## The defect formation energy and density of states near the Fermi level of point defects in crystals that contain tungsten

The table lists the defect formation energy and density of states near the Fermi level of 12 point defects in crystals that contain tungsten, calculated with PBEsol in GPAW.

```
crystal,crystal structure,defect,defect formation energy (eV),DOS within 0.4 eV of the Fermi level (states/eV per atom)
WMoSi4,Cmmm,"Mo-on-W antisite, cell of 36 atoms",-0.463,0.12
W3Si4Ge2,Fmm2,"W vacancy (next to 2 Ge and 8 Si), cell of 26 atoms",2.969,0.19
WB2,P6_3/mmc,"B vacancy (site 1 of 3), cell of 47 atoms",2.733,0.29
Ti2Al12WMo,I4/mmm,"Mo-on-Ti antisite, cell of 32 atoms",0.445,0.34
VW4Si7Ge3,Cm,"Si vacancy (site 6 of 7), cell of 29 atoms",2.850,0.37
WN,NiAs type,"H interstitial, cell of 37 atoms",1.868,0.40
WMoN2,P6_3/mmc,"N vacancy, cell of 31 atoms",1.334,0.40
WS3,Imma,"W vacancy, cell of 31 atoms",1.337,0.53
ZrWC,P3m1,"Zr vacancy, cell of 26 atoms",4.529,0.55
WMo7,Im-3m,"Mo-on-W antisite, cell of 32 atoms",0.003,0.65
Hf9W4S,P6_3/mmc,"Hf-on-W antisite (next to 6 Hf and 6 W), cell of 28 atoms",0.968,0.84
AlWMo2,Heusler,"Al-on-Mo antisite, cell of 32 atoms",-0.117,0.85
```

No crystal in the table exceeds the density of states near the Fermi level of the Al-on-Mo antisite in AlWMo2 (0.85 states/eV per atom), and none falls below that of the Mo-on-W antisite in WMoSi4 (0.12 states/eV per atom). The values of density of states near the Fermi level and defect formation energy in the table appear unrelated. The defects carry no charge, and their energies assume exchange of atoms with the pure elements.